# Computed gap between filled and empty levels and substitution energy of selenium-doped crystals that contain oxygen

Using r2SCAN in VASP, we computed the gap between filled and empty levels and substitution energy of 6 selenium-doped crystals that contain oxygen. The table summarizes these results.

| crystal | crystal structure | defect | gap between filled and empty levels (eV) | substitution energy (eV) |
|---|---|---|---|---|
| SiO2 | C2/c | Se-doped, cell of 24 atoms | 4.204 | 9.047 |
| CaV2O6 | C2/m | Se-doped, cell of 54 atoms | 1.893 | 3.245 |
| V2O5 | Pmmn | Se-doped, cell of 28 atoms | 1.103 | 3.237 |
| PbO2 | Pa-3 | Se-doped, cell of 24 atoms | 0.000 | 3.195 |
| Ac2BrClO2 | P4mm | Se-doped, cell of 24 atoms | 0.585 | 3.103 |
| Bi2TeO2 | I4/mmm | Se-doped, cell of 25 atoms | 0.295 | -0.358 |

At 4.204 eV, Se-doped SiO2 shows the largest gap between filled and empty levels of the set. Se-doped PbO2 shows the smallest, with 0.000 eV. Crystals with a larger gap between filled and empty levels tend to have a higher substitution energy. The trend is not strict. Se-doped Ac2BrClO2 and Se-doped PbO2 run against this trend. Se-doped Ac2BrClO2 has the larger gap between filled and empty levels (0.585 eV against 0.000 eV). Yet its substitution energy is lower (3.103 eV against 3.195 eV).

We consider neutral defects only. Their energies assume exchange of atoms with the pure elements.